### Electron affinity, band gap and ionisation energy computed for sheets that contain sulfur

Calculations with r2SCAN+D3(BJ) in GPAW 26.7.0 were carried out for 7 sheets that contain sulfur, and the resulting electron affinity, band gap and ionisation energy are tabulated below. All structures had been relaxed with PBE+D3(BJ) before the values were calculated.

| crystal | form | electron affinity (eV) | band gap (eV) | ionisation energy (eV) |
|---|---|---|---|---|
| As2S3 | single layer | 3.4 | 2.4 | 5.866 |
| GaS | parallel, S over Ga | 3.9 | 2.4 | 6.248 |
| SnS2 | turned 180°, S over S | 5.3 | 1.8 | 7.060 |
| Sb2S3 | 2 layers | 5.0 | 0.6 | 5.672 |
| In2S3 | single layer | 5.8 | 1.4 | 7.232 |
| InS | turned 180°, S over S | 4.5 | 1.9 | 6.471 |
| GeSnS4 | 2 layers | 5.7 | 1.1 | 6.758 |

Where the electron affinity is larger, the band gap is usually smaller. This does not hold for In2S3 and Sb2S3. The electron affinity of In2S3 is larger, 5.8 eV against 5.0 eV, while its band gap is larger, 1.4 eV against 0.6 eV.